### Crystals of space group I4mm: density and mean nearest-neighbour distance

The table below lists the density and mean nearest-neighbour distance of 13 crystals of space group I4mm, all calculated with PET-OMat-S in UPET 0.3.1.

```json
[
  {"crystal": "VMoO5", "density (g/cm³)": 3.143, "mean nearest-neighbour distance (Å)": 1.848},
  {"crystal": "WSnSe5", "density (g/cm³)": 3.437, "mean nearest-neighbour distance (Å)": 2.469},
  {"crystal": "TaNbO5", "density (g/cm³)": 4.307, "mean nearest-neighbour distance (Å)": 1.925},
  {"crystal": "NbWO5", "density (g/cm³)": 4.391, "mean nearest-neighbour distance (Å)": 1.919},
  {"crystal": "In2BSbP2", "density (g/cm³)": 4.490, "mean nearest-neighbour distance (Å)": 2.360},
  {"crystal": "CeBC", "density (g/cm³)": 5.685, "mean nearest-neighbour distance (Å)": 1.774},
  {"crystal": "W3MoO12", "density (g/cm³)": 6.085, "mean nearest-neighbour distance (Å)": 1.869},
  {"crystal": "Ba2Mn2BiSb3", "density (g/cm³)": 6.339, "mean nearest-neighbour distance (Å)": 3.075},
  {"crystal": "SnSb", "density (g/cm³)": 6.471, "mean nearest-neighbour distance (Å)": 2.916},
  {"crystal": "LaRhGe3", "density (g/cm³)": 7.531, "mean nearest-neighbour distance (Å)": 2.600},
  {"crystal": "Fe2CoPd2", "density (g/cm³)": 9.660, "mean nearest-neighbour distance (Å)": 2.514},
  {"crystal": "GaAuSn", "density (g/cm³)": 9.984, "mean nearest-neighbour distance (Å)": 2.900},
  {"crystal": "Ta2WMo2", "density (g/cm³)": 14.659, "mean nearest-neighbour distance (Å)": 2.759}
]
```

The values of density span the interval between VMoO5, at 3.143 g/cm³, and Ta2WMo2, at 14.659 g/cm³. In general, the mean nearest-neighbour distance is larger where the density is higher, with some exceptions. A case that does not fit is that of CeBC and WSnSe5. The density is 5.685 g/cm³ for CeBC and 3.437 g/cm³ for WSnSe5, and the mean nearest-neighbour distance is 1.774 Å and 2.469 Å, so the crystal with the higher density here has the smaller mean nearest-neighbour distance. The mean density is 4.482 g/cm³ among the 4 crystals that contain oxygen and 7.584 g/cm³ among those that do not.